**Maximum gap near the Fermi level and defect formation energy of point defects in crystals that contain sulfur**

The table below holds 14 point defects in crystals that contain sulfur. Its columns give the maximum gap near the Fermi level and defect formation energy. The values come from calculations with PBE in CP2K.

| crystal | crystal structure | defect | max. gap near the Fermi level (eV) | defect formation energy (eV) |
|---|---|---|---|---|
| Hf3TeS5 | – | Hf vacancy (6-fold site), sheet, cell of 26 atoms | 0.899 | 6.176 |
| MnS | I-4m2 | C interstitial, +2% biaxial strain in the (001) plane, cell of 33 atoms | 0.327 | 4.111 |
| Zn3SeS2 | Cm | S vacancy (site 1 of 2), +1.2% biaxial strain in the (11-20) plane, cell of 23 atoms | 1.232 | 3.694 |
| Zn4SeS3 | P3m1 | Zn vacancy (site 2 of 4), cell of 31 atoms | 1.690 | 3.599 |
| PdPtS4 | – | Pd vacancy, sheet, cell of 35 atoms | 0.386 | 3.015 |
| HfS2 | – | Hf vacancy, sheet, cell of 35 atoms | 1.416 | 2.684 |
| Zn4Cd4Te7S | Cm | Cd vacancy (site 3 of 4), cell of 31 atoms | 0.757 | 2.197 |
| Zn5HgTeS5 | P3m1 | S vacancy (site 5 of 5), cell of 35 atoms | 0.231 | 1.530 |
| KS | P-62m | S vacancy (site 2 of 2), cell of 35 atoms | 1.542 | 1.098 |
| LiTi2SbS6 | R3 | S interstitial, cell of 31 atoms | 0.298 | 0.995 |
| Ge4Te3S | Pm | Ge vacancy (site 3 of 4), cell of 31 atoms | 0.591 | 0.817 |
| HfSn2Se2S4 | – | Se vacancy (next to 3 Sn), sheet, cell of 26 atoms | 0.498 | 0.679 |
| Pb4Te2SeS | C2/m | S-on-Se antisite, cell of 32 atoms | 0.496 | 0.072 |
| Ca2ZrHfS6 | R3 | Ca interstitial, cell of 31 atoms | 1.545 | −1.683 |

The maximum gap near the Fermi level and the defect formation energy show no clear relation in this table. The highest defect formation energy in the table is that of the Hf vacancy in Hf3TeS5. The lowest is that of the Ca interstitial in Ca2ZrHfS6. The defect energies use the pure elements as the source and sink of atoms. The defects themselves are neutral.